We calculated the maximum atomic spin moment and maximum gap near the Fermi level of 8 point defects in crystals that contain tin with r2SCAN, using VASP 6.6.1, and the results are collected in the following table. These calculations were performed on structures relaxed earlier with PBEsol.

<table>
<tr><th>crystal</th><th>crystal structure</th><th>defect</th><th>max. spin moment of an atom (μB)</th><th>max. gap near the Fermi level (eV)</th></tr>
<tr><td>Sc2SnPbO6</td><td>R3</td><td>Ti-doped, cell of 30 atoms</td><td>0.39</td><td>0.9</td></tr>
<tr><td>K2SnO3</td><td>Pnma</td><td>Sn vacancy, cell of 23 atoms</td><td>0.42</td><td>1.3</td></tr>
<tr><td>Si4GeSnN8</td><td>Pm</td><td>Si vacancy (site 1 of 4), cell of 27 atoms</td><td>0.80</td><td>1.4</td></tr>
<tr><td>Si3Ge2SnN8</td><td>Pm</td><td>Sb-doped, cell of 28 atoms</td><td>0.17</td><td>1.8</td></tr>
<tr><td>GeSn3O8</td><td>P2</td><td>Ga-doped, cell of 24 atoms</td><td>0.18</td><td>2.0</td></tr>
<tr><td>SnSiO4</td><td>P2_1</td><td>N-doped, cell of 24 atoms</td><td>0.62</td><td>2.1</td></tr>
<tr><td>TiSnO4</td><td>F-43m</td><td>Sb-doped, cell of 24 atoms</td><td>0.20</td><td>2.5</td></tr>
<tr><td>Mg2SnO4</td><td>spinel</td><td>V-doped, cell of 28 atoms</td><td>0.86</td><td>3.1</td></tr>
</table>

The maximum atomic spin moment and the maximum gap near the Fermi level appear to be unrelated in this table. The maximum atomic spin moment ranges from 0.17 μB for Sb-doped Si3Ge2SnN8 to 0.86 μB for V-doped Mg2SnO4.